## Summary of minimum direct gap and electron affinity for films with (11-20) faces that contain oxygen

This memo collects calculated minimum direct gap and electron affinity for 11 films with (11-20) faces that contain oxygen. The calculations were run with LDA in SIESTA. Before these calculations, the structures were relaxed with PBE.

\begin{tabular}{lrrrr}
\hline
crystal & crystal structure & film & minimum direct gap (eV) & electron affinity (eV) \\
\hline
KCaCO3F(11-20) & P-6m2 & 5.2 Å & 4.184 & 1.527 \\
ScAlO3(11-20) & R3c & 10.2 Å & 3.772 & 3.203 \\
MgO(11-20) & P6\_3/mmc & 5.3 Å & 3.103 & 2.427 \\
LiTaO3(11-20) & R3c & 7.8 Å & 2.901 & 4.281 \\
HfAl2PbO6(11-20) & P-3m1 & 5.2 Å & 2.053 & 3.075 \\
ScInO3(11-20) & R3c & 10.9 Å & 1.882 & 4.939 \\
ZnGeO3(11-20) & R-3 & 10.1 Å & 1.610 & 5.934 \\
InGaZnO4(11-20) & R3m & 6.7 Å & 1.584 & 5.167 \\
MgGaInO4(11-20) & R3m & 5.1 Å & 1.376 & 4.622 \\
ZnSnO3(11-20) & R3c & 10.7 Å & 0.744 & 6.343 \\
Li2IrReO6(11-20) & R-3 & 5.1 Å & 0.353 & 4.937 \\
\hline
\end{tabular}

Of the crystals in the table, ZnSnO3(11-20) has the largest electron affinity, at 6.343 eV, and KCaCO3F(11-20) has the smallest, at 1.527 eV. The electron affinity and the minimum direct gap mostly move in opposite directions. A crystal with a larger electron affinity usually has a smaller minimum direct gap. Comparing ZnGeO3(11-20) with Li2IrReO6(11-20) shows an exception. The electron affinity of ZnGeO3(11-20) is larger (5.934 eV against 4.937 eV), while its minimum direct gap is larger (1.610 eV against 0.353 eV). ScInO3(11-20) and MgGaInO4(11-20) likewise go against the tendency. With an electron affinity of 4.939 eV, ScInO3(11-20) is above MgGaInO4(11-20) at 4.622 eV. Even so, the minimum direct gap of ScInO3(11-20) is larger: 1.882 eV against 1.376 eV. Of the crystals in the table, 3 contain zinc. Their mean electron affinity is 5.815 eV, while the remaining crystals average 3.626 eV.